**Table of distance to the site's neighbours and density of states near the Fermi level: point defects in crystals that contain nitrogen**

For 15 point defects in crystals that contain nitrogen, the distance to the site's neighbours and density of states near the Fermi level were calculated with r2SCAN using GPAW 26.7.0, and the table gives the results.

```json
[
  {"crystal": "Hf3CN2", "crystal structure": "P-3m1", "defect": "16.7% Pb", "mean distance to neighbours (Å)": 2.870, "DOS within 0.4 eV of the Fermi level (states/eV per atom)": 0.18},
  {"crystal": "Ta2VN3", "crystal structure": "P-6", "defect": "25% Hf", "mean distance to neighbours (Å)": 2.189, "DOS within 0.4 eV of the Fermi level (states/eV per atom)": 0.18},
  {"crystal": "ZrNbCN", "crystal structure": "R3m", "defect": "25% S", "mean distance to neighbours (Å)": 2.509, "DOS within 0.4 eV of the Fermi level (states/eV per atom)": 0.22},
  {"crystal": "ZrHfN2", "crystal structure": "Pmma", "defect": "25% Pb", "mean distance to neighbours (Å)": 2.508, "DOS within 0.4 eV of the Fermi level (states/eV per atom)": 0.29},
  {"crystal": "ZrTi2CN2", "crystal structure": "P3m1", "defect": "25% B", "mean distance to neighbours (Å)": 2.240, "DOS within 0.4 eV of the Fermi level (states/eV per atom)": 0.30},
  {"crystal": "Zr5TiN6", "crystal structure": "P-6m2", "defect": "20% Nb", "mean distance to neighbours (Å)": 2.225, "DOS within 0.4 eV of the Fermi level (states/eV per atom)": 0.31},
  {"crystal": "ZrN", "crystal structure": "rock salt", "defect": "F-doped, cell of 32 atoms", "mean distance to neighbours (Å)": 2.489, "DOS within 0.4 eV of the Fermi level (states/eV per atom)": 0.32},
  {"crystal": "ZrTiN2", "crystal structure": "Cmmm", "defect": "25% Sn", "mean distance to neighbours (Å)": 2.208, "DOS within 0.4 eV of the Fermi level (states/eV per atom)": 0.32},
  {"crystal": "ZrTi2N3", "crystal structure": "Immm", "defect": "25% Mn", "mean distance to neighbours (Å)": 2.232, "DOS within 0.4 eV of the Fermi level (states/eV per atom)": 0.36},
  {"crystal": "ZrTi3N4", "crystal structure": "Cmmm", "defect": "25% O", "mean distance to neighbours (Å)": 2.271, "DOS within 0.4 eV of the Fermi level (states/eV per atom)": 0.37},
  {"crystal": "MoN", "crystal structure": "P6_3/mmc", "defect": "25% W", "mean distance to neighbours (Å)": 2.208, "DOS within 0.4 eV of the Fermi level (states/eV per atom)": 0.37},
  {"crystal": "TaNbCN", "crystal structure": "P3m1", "defect": "25% F", "mean distance to neighbours (Å)": 2.337, "DOS within 0.4 eV of the Fermi level (states/eV per atom)": 0.38},
  {"crystal": "Zr2TiN3", "crystal structure": "P2/m", "defect": "25% Nb", "mean distance to neighbours (Å)": 2.223, "DOS within 0.4 eV of the Fermi level (states/eV per atom)": 0.39},
  {"crystal": "NbCrN", "crystal structure": "P4/nmm", "defect": "25% Bi", "mean distance to neighbours (Å)": 2.369, "DOS within 0.4 eV of the Fermi level (states/eV per atom)": 0.46},
  {"crystal": "Mo2AlN", "crystal structure": "P6_3/mmc", "defect": "25% P", "mean distance to neighbours (Å)": 2.491, "DOS within 0.4 eV of the Fermi level (states/eV per atom)": 0.59}
]
```

In this table, the density of states near the Fermi level and the distance to the site's neighbours show no clear relation.